### Calculated Debye temperature, longitudinal speed of sound and elastic constant C44 of crystals that contain thallium

Calculations with SevenNet-l3i5, performed in SevenNet, provide the Debye temperature, longitudinal speed of sound and elastic constant C44 of the 11 crystals that contain thallium gathered in the following table.

```
crystal	structure	elastic Debye temperature (K)	longitudinal speed of sound (km/s)	C44 (GPa)
Nb4TlO5F	P4/mmm	396	5.22	31.71
Sc3Tl	Cu3Au type	211	3.98	29.82
InTlP2	R3m	245	3.78	25.75
Na3Ga2Tl3N6	P-6	250	3.66	22.94
Tl2CO	P3m1	203	3.26	23.27
InTlAs2	P-4m2	170	3.15	18.89
InTlSeS	R3m	180	3.12	18.85
GaTlSb2	P-4m2	134	2.84	11.82
AlTlCdTe4	I-4	143	2.59	14.57
Cs4NbTlBr12	R-3m	86	1.69	3.01
Tl3As5O9	P31m	84	1.23	2.09
```

- At one end of the range stands Nb4TlO5F, with an elastic constant C44 of 31.71 GPa, and at the other Tl3As5O9, with 2.09 GPa.
- In most cases, a crystal with a higher longitudinal speed of sound than another also has a higher elastic constant C44.
- Not every pair follows this pattern. Although Na3Ga2Tl3N6 has a higher longitudinal speed of sound than Tl2CO, 3.66 km/s versus 3.26 km/s, its elastic constant C44 of 22.94 GPa is lower than that of Tl2CO, which is 23.27 GPa.